The following values are calculated, not measured: minimum direct gap and effective hole mass for 8 crystals that contain mercury, obtained with HSE06 in VASP. The mean atomic mass is not a result of the calculations. It follows directly from the formula.

```
crystal,minimum direct gap (eV),mean atomic mass (u),hole mass (mₑ)
Li2HgSiTe3S (Cm),1.589,82.2,0.70
MgHgS2 (I-42d),2.286,72.3,0.61
HgPbSeS (P3m1),1.331,129.7,0.58
MgHgTe2 (I-42d),1.567,120.0,0.27
Mg2CdHgTe4 (P3m1),1.331,109.0,0.26
Cu2HgSiTe3S (Cm),0.978,96.3,0.25
GaAgHg2Te4 (I-42m),0.551,136.1,0.15
InHgPSe (R3m),0.635,106.3,0.15
```

Crystals with a larger minimum direct gap tend to have a larger effective hole mass as well, although the trend is not strict. One departure from the trend: MgHgS2 has a larger minimum direct gap than Li2HgSiTe3S (2.286 eV versus 1.589 eV), while its effective hole mass is smaller (0.61 mₑ versus 0.70 mₑ). Averaged over the 3 crystals that contain magnesium, the minimum direct gap is 1.728 eV. For the rest of the table the mean is 1.017 eV. For Li2HgSiTe3S the minimum direct gap is 1.589 eV, and for MgHgTe2 it is 1.567 eV, so the two are close. Their effective hole masses, however, are 0.70 mₑ and 0.27 mₑ. At the upper end of the minimum direct gap values is MgHgS2 with 2.286 eV. At the lower end is GaAgHg2Te4 with 0.551 eV.

Whether each of these crystals can be synthesised is not something these calculations reveal, and some of them exist only on paper.